Exercise: electron affinity, band gap and ionisation energy of films with (010) faces

We consider 11 films with (010) faces. For each of them, electron affinity, band gap and ionisation energy were calculated with PBE, using VASP. The crystal structures were relaxed beforehand with r2SCAN.

| crystal | crystal structure | film | electron affinity (eV) | band gap (eV) | ionisation energy (eV) |
|---|---|---|---|---|---|
| NbVO5(010) | Cm | 9.2 Å | 5.0 | 1.69 | 6.678 |
| Nb2O5(010) | Pmmn | 19.3 Å | 4.5 | 1.24 | 5.791 |
| NaNO2(010) | Imm2 | 8.1 Å | 4.4 | 1.78 | 6.228 |
| AlGa3As2P2(010) | Cm | 9.8 Å | 4.3 | 0.91 | 5.204 |
| AlGaAsP(010) | Cm | 11.8 Å | 4.2 | 1.09 | 5.294 |
| Al2GaAs3(010) | Imm2 | 12.1 Å | 4.1 | 1.07 | 5.143 |
| Si5Sn(010) | Imm2 | 11.9 Å, H-capped | 3.7 | 0.62 | 4.282 |
| Tl3AsSe2S(010) | Cm | 14.4 Å | 3.5 | 1.10 | 4.574 |
| Li3Al2GaO6(010) | C2/m | 4.3 Å | 2.9 | 2.46 | 5.394 |
| Sc4AlGaN6(010) | C2/m | 9.2 Å | 2.4 | 1.08 | 3.466 |
| Y2Si2O7(010) | P2_1/c | 16.2 Å | 2.2 | 4.24 | 6.407 |

The ionisation energy ranges from 3.466 eV for Sc4AlGaN6(010) to 6.678 eV for NbVO5(010). So NbVO5(010) has the highest value, and Sc4AlGaN6(010) has the lowest. A tendency appears when we sort by the ionisation energy. As the ionisation energy becomes higher, the band gap mostly becomes larger. NbVO5(010) and Li3Al2GaO6(010) run against this tendency. Although NbVO5(010) has the higher ionisation energy (6.678 eV, compared with 5.394 eV for Li3Al2GaO6(010)), its band gap of 1.69 eV is smaller than the 2.46 eV of Li3Al2GaO6(010). Likewise, AlGa3As2P2(010) does not follow the tendency when set beside Tl3AsSe2S(010). Its ionisation energy of 5.204 eV is higher than the 4.574 eV of Tl3AsSe2S(010). Its band gap of 0.91 eV is nevertheless smaller than the 1.10 eV of Tl3AsSe2S(010). Some crystals here contain oxygen, namely 5 of them. Their ionisation energy averages 6.100 eV. The rest average 4.660 eV.